### Point defects in crystals that contain potassium: distance to the site's neighbours and change in volume per atom

All of the numbers in the following table come from calculations with PBE+D3, run in CP2K 2026.2. They give the distance to the site's neighbours and change in volume per atom of 7 point defects in crystals that contain potassium.

```
crystal     crystal structure                                                              defect  mean distance to neighbours (Å)  change in volume (%)
KN3                    I4/mcm  C-doped, +1.5% biaxial strain in the (001) plane, cell of 32 atoms                           2.6448                  1.78
RbKIBr                 P4/mmm                                                            12.5% Ba                           3.3710                  1.87
K4HgP2                   R-3m                                          Ba-doped, cell of 28 atoms                           3.6775                  0.06
KNa3Al2In2              P-4m2                                          Sn-doped, cell of 32 atoms                           3.2351                  0.16
CsKH2                    R-3m                                          Sr-doped, cell of 28 atoms                           2.5557                 −1.54
K2SnAs2S6                 P-3                                                            16.7% Cl                           2.8482                  5.59
KSnO3                    P4mm                                                              25% Pb                           2.1437                  2.06
```

Sorting the table by change in volume per atom leaves the values of distance to the site's neighbours in no recognisable order, so the two appear unrelated in this set. Reading down the column, we find that the change in volume per atom is largest for K2SnAs2S6 with 16.7% Cl, at 5.59 %, and smallest for Sr-doped CsKH2, at −1.54 %.